### Minimum direct gap, ionisation energy and electron affinity for a set of films with (001) faces

The calculations used r2SCAN in VASP and cover 11 films with (001) faces. For each, the table gives the minimum direct gap, ionisation energy and electron affinity. All structures were first relaxed with PBE, a method other than the one used here.

| crystal | crystal structure | film | minimum direct gap (eV) | ionisation energy (eV) | electron affinity (eV) |
|---|---|---|---|---|---|
| Sc2AlN3(001) | I4/mmm | 13.1 Å | 0.538 | 3.207 | 2.668 |
| SrO(001) | rock salt | 7.8 Å | 2.825 | 3.743 | 0.919 |
| SnSe(001) | rock salt | 9.1 Å | 0.510 | 4.291 | 3.817 |
| BaAgO2(001) | – | 9 Å, Ba at the surface | 1.015 | 4.307 | 3.344 |
| MgO(001) | Pm-3n | 9.4 Å | 1.104 | 4.471 | 3.412 |
| PbTe(001) | rock salt | 9.8 Å | 1.123 | 4.750 | 3.627 |
| K3Ag2F5(001) | – | 14 Å, Ag at the surface | 3.029 | 6.355 | 4.206 |
| ScAlO3(001) | Pnma | 9.9 Å | 4.051 | 6.633 | 2.595 |
| SiGeO4(001) | P2/c | 9.3 Å | 3.797 | 7.875 | 4.080 |
| HfGeO4(001) | I4_1/a | 7.9 Å | 4.256 | 7.907 | 3.905 |
| ScNbO4(001) | I4_1/a | 10.6 Å | 3.780 | 7.934 | 4.284 |

Across the table, the electron affinity spans from 0.919 eV for SrO(001) up to 4.284 eV for ScNbO4(001). There is a tendency for the ionisation energy to be higher where the electron affinity is larger. The tendency does not hold for SnSe(001) and ScAlO3(001). Although SnSe(001) has a larger electron affinity, 3.817 eV compared with 2.595 eV, its ionisation energy of 4.291 eV is lower than the 6.633 eV of ScAlO3(001).